## Calculated defect formation energy and maximum shift of a host atom of nitrogen interstitials in crystals that contain germanium

This table contains calculated defect formation energy and maximum shift of a host atom for 11 nitrogen interstitials in crystals that contain germanium. Method: r2SCAN. Program: unnamed code.

| crystal | crystal structure | defect | defect formation energy (eV) | max. shift of a host atom (Å) |
|---|---|---|---|---|
| Co2SiGe | P2_1 | N interstitial, cell of 33 atoms | 2.35 | 0.31 |
| SiGe5N8 | I-4 | N interstitial, cell of 29 atoms | 4.19 | 0.59 |
| Si2Ge3SnN8 | Pm | N interstitial, cell of 29 atoms | 4.40 | 0.50 |
| Ge3N4 | P6_3/m | N interstitial, cell of 43 atoms | 4.74 | 0.42 |
| Ti5Ge3 | P6_3/mcm | N interstitial, cell of 33 atoms | -3.99 | 0.13 |
| Pt8Si5Ge3 | Pm | N interstitial, cell of 33 atoms | 2.05 | 0.36 |
| Cu3Ge | P6_3/mmc | N interstitial, cell of 25 atoms | 2.43 | 0.39 |
| Pt2SiGe | P2_1/m | N interstitial, cell of 33 atoms | 1.90 | 0.49 |
| Ta2W2Si7Ge | Cm | N interstitial, cell of 37 atoms | 1.99 | 0.16 |
| Sc3GeN2 | P6_3/mmc | N interstitial, cell of 37 atoms | -0.05 | 0.18 |
| Si5GeN8 | R-3m | N interstitial, cell of 29 atoms | 5.77 | 0.50 |

Of all entries, the N interstitial in Si5GeN8 has the highest defect formation energy, 5.77 eV, and the N interstitial in Ti5Ge3 the lowest defect formation energy, -3.99 eV. Where the defect formation energy is higher, the maximum shift of a host atom is mostly larger as well. An exception is the N interstitial in Co2SiGe: its defect formation energy is higher than that of the N interstitial in Pt2SiGe (2.35 eV against 1.90 eV), but its maximum shift of a host atom is smaller (0.31 Å against 0.49 Å). For the 5 entries that contain nitrogen, the mean defect formation energy is 3.81 eV, compared with 1.12 eV for all other entries. The defects considered carry no charge. Atoms added or removed are exchanged with the pure elements.